## Crystals of space group P4/mmm and their mean nearest-neighbour distance, density and density of states at the Fermi level

For 11 crystals of space group P4/mmm, the mean nearest-neighbour distance, density and density of states at the Fermi level were obtained from PBEsol calculations carried out with VASP, and the results are collected in the following table. The mean atomic mass is not a result of the calculations but follows directly from the chemical formula.

| crystal | mean atomic mass (u) | mean nearest-neighbour distance (Å) | density (g/cm³) | DOS at the Fermi level (states/eV per atom) |
|---|---|---|---|---|
| MnFePt6 | 160 | 2.72 | 18.4 | 0.8 |
| Ta4CoRu | 147 | 2.58 | 13.7 | 1.0 |
| SrHfBi2Sb4 | 146 | 3.23 | 8.9 | 0.7 |
| Pb2BiPO6 | 75 | 2.08 | 8.9 | 0.2 |
| ZrNbPb2O6 | 69 | 2.20 | 8.4 | 0.4 |
| ZrNbCN | 53 | 2.24 | 7.6 | 0.4 |
| ZrNbSn2O6 | 52 | 2.19 | 6.3 | 0.4 |
| BaSrV2O6 | 42 | 2.08 | 6.1 | 0.3 |
| CoRuSi4 | 45 | 2.32 | 5.6 | 0.4 |
| ZrNbGe2O6 | 43 | 2.15 | 5.4 | 0.4 |
| Ca2TiMnO6 | 28 | 2.03 | 4.3 | 0.1 |

The extremes of the density of states at the Fermi level in this set are Ta4CoRu, at 1.0 states/eV per atom, and Ca2TiMnO6, at 0.1 states/eV per atom, the former being the highest and the latter the lowest. As a rule, those crystals whose mean nearest-neighbour distance is larger also have a density of states at the Fermi level that is higher. Not every pair follows the trend. SrHfBi2Sb4, whose mean nearest-neighbour distance is larger than that of Ta4CoRu (3.23 Å versus 2.58 Å), has a density of states at the Fermi level of 0.7 states/eV per atom, which is lower than the 1.0 states/eV per atom found for Ta4CoRu.